# Films that contain aluminium compared by mean nearest-neighbour distance and surface energy

The table lists the mean nearest-neighbour distance and surface energy of 7 films that contain aluminium, calculated with CHGNet 0.3.0 in the chgnet package.

| crystal | crystal structure | film | mean nearest-neighbour distance (Å) | surface energy (J/m²) |
|---|---|---|---|---|
| AlBN2(11-20) | P3m1 | 8.6 Å | 1.59 | 0.25 |
| Al2O3(110) | C2/m | 8.6 Å | 1.77 | 1.52 |
| Al2In2P3N(11-20) | P3m1 | 5.8 Å | 2.28 | 0.41 |
| Al5As3P2(11-20) | R3m | 4.0 Å | 2.38 | 0.49 |
| AlCo(11-20) | R-3m | 6.8 Å | 2.40 | 1.70 |
| Al2Se3(010) | Cc | 6.7 Å | 2.42 | 0.02 |
| Al12Mo(001) | Im-3 | 11.3 Å | 2.70 | 0.60 |

The surface energy and the mean nearest-neighbour distance appear unrelated for these crystals. The highest surface energy belongs to AlCo(11-20) (1.70 J/m²) and the lowest to Al2Se3(010) (0.02 J/m²).